I ran PBEsol calculations in VASP 6.6.1 for 12 crystals that contain platinum, and the table gives their heat capacity at 300 K, maximum zone-centre phonon frequency without LO shift and transverse speed of sound.

```
crystal,structure,isobaric heat capacity at 300 K (J/(K·mol of atoms)),"max. phonon at Γ, no LO shift (cm⁻¹)",transverse speed of sound (km/s)
PtBi2,Pa-3,25.1,144.81,1.499
ScPt,CsCl type,25.2,167.80,1.974
PtTe2,CdI2 type,24.7,170.44,1.958
PtBiSe,P2_13,24.8,176.88,1.735
CdPt,P4/mmm,25.1,177.19,1.937
LaPt2,cubic Laves,25.2,207.91,2.188
NbPt,Pmma,24.7,214.42,2.840
PtRu2,CdI2 type,24.6,265.33,3.297
Al2CuPt,P2/m,23.8,365.44,2.562
Cu2Pt,cubic Laves,24.6,394.16,2.197
Al3PtRhRu,P4mm,22.8,402.78,3.188
CoPtO2,R-3m,17.9,711.39,3.046
```

Where the maximum zone-centre phonon frequency without LO shift is higher, the heat capacity at 300 K is mostly lower. An exception to this is LaPt2. Its maximum zone-centre phonon frequency without LO shift (207.91 cm⁻¹) is higher than that of PtTe2 (170.44 cm⁻¹), yet its heat capacity at 300 K (25.2 J/(K·mol of atoms)) is higher than the 24.7 J/(K·mol of atoms) of PtTe2.